# Table of point defects in crystals that contain hafnium with computed maximum gap near the Fermi level, change in volume per atom and distance to the site's neighbours

The table below lists maximum gap near the Fermi level, change in volume per atom and distance to the site's neighbours for 8 point defects in crystals that contain hafnium, all calculated with PBE+D3(BJ) in the unnamed code.

| crystal | crystal structure | defect | max. gap near the Fermi level (eV) | change in volume (%) | mean distance to neighbours (Å) |
|---|---|---|---|---|---|
| HfSeS | Cm | 5.56% Sb | 0.21 | −0.3 | 2.867 |
| HfS2 | CdI2 type | Bi-doped, cell of 27 atoms | 1.03 | 1.2 | 2.741 |
| ZrHfSe2S2 | P3m1 | 25% In, +2.4% biaxial strain in the (0001) plane | 0.34 | −0.7 | 2.707 |
| ZrHfS4 | P2/m | As-doped, +2% biaxial strain in the (100) plane, cell of 24 atoms | 0.43 | −1.3 | 2.689 |
| HfSe2 | CdI2 type | 5.56% P | 0.25 | −0.9 | 2.527 |
| HfTiCl8 | P2 | S-doped, cell of 30 atoms | 1.23 | −0.4 | 2.520 |
| ZrHfBr8 | P2 | Se-doped, cell of 40 atoms | 1.68 | −0.1 | 2.508 |
| HfNCl | R-3m | 25% O, +1.6% biaxial strain in the (0001) plane | 1.48 | −5.7 | 2.428 |

As a rule, crystals with a larger distance to the site's neighbours here have a smaller maximum gap near the Fermi level, though not every pair follows it. The tendency does not hold for Bi-doped HfS2 compared with HfSe2 with 5.56% P. Although the distance to the site's neighbours of Bi-doped HfS2 is larger, at 2.741 Å against 2.527 Å, its maximum gap near the Fermi level of 1.03 eV is larger than the 0.25 eV of HfSe2 with 5.56% P.